### Surface energy and mean nearest-neighbour distance of films that contain tin

Below are 13 films that contain tin. For each one the table gives the surface energy and mean nearest-neighbour distance, as calculated with MACE-MPA-0 in MACE 0.3.16.

```
crystal	crystal structure	film	surface energy (J/m²)	mean nearest-neighbour distance (Å)
CdSnSb2(11-20)	R3m	7.1 Å	0.308	2.8257
AuPdSn2(11-20)	P-3m1	6.2 Å	0.702	2.7450
GeSnO4(010)	P2_1/c	5.0 Å	1.067	1.8565
AuSn(10-10)	NiAs type	3.8 Å	0.400	2.8230
CoSn(10-10)	P6/mmm	6.0 Å	1.394	2.5319
SnSiO4(100)	P2_1	4.6 Å	0.363	1.7009
Cd2SnO4(010)	Pbam	10.1 Å	0.803	2.1361
HfSnO4(100)	P-42_1m	7.3 Å	1.099	2.0246
GeSnTeSe(11-20)	R3m	19.1 Å	0.271	2.7688
Ba2Sn3O8(110)	C2/m	17.1 Å	0.765	2.1543
Sn3Te2S(10-10)	P-3m1	15.0 Å	0.205	2.8996
CdSnSe2(110)	P4/mmm	8.7 Å	0.203	2.8463
AuSnAs(100)	C2	13.3 Å	0.344	2.5972
```

Crystals with a higher surface energy tend to have a smaller mean nearest-neighbour distance, though there are exceptions. Counterexample: CoSn(10-10), surface energy 1.394 J/m², mean nearest-neighbour distance 2.5319 Å, against SnSiO4(100), surface energy 0.363 J/m², mean nearest-neighbour distance 1.7009 Å. The surface energy is higher for CoSn(10-10), the mean nearest-neighbour distance larger.